**Table of formation energy, density of states near the Fermi level and volume per atom for crystals that contain boron**

The table lists the formation energy, density of states near the Fermi level and volume per atom of 15 crystals that contain boron. All values were calculated with PBE in the unnamed plane-wave code.

| crystal | structure | formation energy (eV/atom) | DOS within 0.2 eV of the Fermi level (states/eV per atom) | volume per atom (Å³) |
|---|---|---|---|---|
| Ta2CrB2 | P4/mbm | -0.7087 | 0.3 | 11.42 |
| Ti2CrB2 | P4/mbm | -0.6637 | 0.6 | 10.70 |
| ScNb2VB4 | Amm2 | -0.6587 | 0.5 | 11.21 |
| Zr2Pt3Ir3B2 | P4mm | -0.6304 | 0.4 | 15.10 |
| TiFeB2 | Pmn2_1 | -0.6236 | 0.6 | 9.23 |
| Hf2Pt3Ir3B2 | P4mm | -0.6101 | 0.4 | 15.04 |
| ReB2 | P6_3/mmc | -0.4323 | 0.2 | 9.17 |
| FeNiB2 | I-4m2 | -0.3140 | 0.6 | 8.02 |
| AlBP2 | C2/m | -0.2186 | 0.1 | 15.87 |
| FePdB2 | I-4m2 | -0.1454 | 0.6 | 9.23 |
| LiHgB2C2 | P-3m1 | -0.0022 | 0.2 | 10.92 |
| In3BAs2P2 | R3m | 0.0178 | 0.0 | 24.12 |
| GaB3As4 | R3m | 0.0592 | 0.1 | 16.09 |
| GaIn2BSb4 | Pm | 0.1657 | 0.1 | 29.84 |
| InBSb2 | R3m | 0.4307 | 0.2 | 26.75 |

- Of all crystals here, GaIn2BSb4 has the largest volume per atom, with 29.84 Å³. At the other end is FeNiB2, with 8.02 Å³.
- In most cases, a larger volume per atom comes with a lower density of states near the Fermi level.
- ScNb2VB4 and ReB2 break the pattern. The volume per atom is 11.21 Å³ for ScNb2VB4 and 9.17 Å³ for ReB2. The density of states near the Fermi level is 0.5 states/eV per atom for ScNb2VB4 and 0.2 states/eV per atom for ReB2, so that of ScNb2VB4 is higher.
- With 9.17 Å³ and 9.23 Å³, ReB2 and FePdB2 hardly differ in volume per atom. In density of states near the Fermi level they clearly do, with 0.2 states/eV per atom and 0.6 states/eV per atom.